## Computed minimum direct gap and formation energy of crystals of three elements

I computed minimum direct gap and formation energy for 9 crystals of three elements with PBEsol, using Quantum ESPRESSO. The results are in the table. The mean atomic mass is not a calculated result. It follows from the formula.

```
crystal   structure  minimum direct gap (eV)  mean atomic mass (u)  formation energy (eV/atom)
AlInO3          R3c                     2.44                    38                       -2.34
LaScO3         C2/m                     3.13                    46                       -3.54
Zn2SeS        P-4m2                     1.55                    60                       -0.74
V3Al3N8          R3                     0.35                    25                       -0.91
Na2MgF4      I4/mmm                     5.98                    21                       -3.04
LiAgF2        I-42d                     1.23                    38                       -1.89
Al4GaAs5       Imm2                     1.38                    55                       -0.41
Zr3HfO8        C2/m                     3.65                    48                       -3.51
MgZn3O4        Imm2                     1.49                    36                       -1.74
```

Crystals with a higher formation energy mostly have a smaller minimum direct gap. One exception: Zn2SeS has a higher formation energy than LiAgF2, -0.74 eV/atom against -1.89 eV/atom, but its minimum direct gap is larger, 1.55 eV against 1.23 eV. I see one more departure in Na2MgF4 and LaScO3. Although Na2MgF4 has the higher formation energy at -3.04 eV/atom (LaScO3: -3.54 eV/atom), the minimum direct gap of Na2MgF4 is larger, at 5.98 eV compared with 3.13 eV for LaScO3.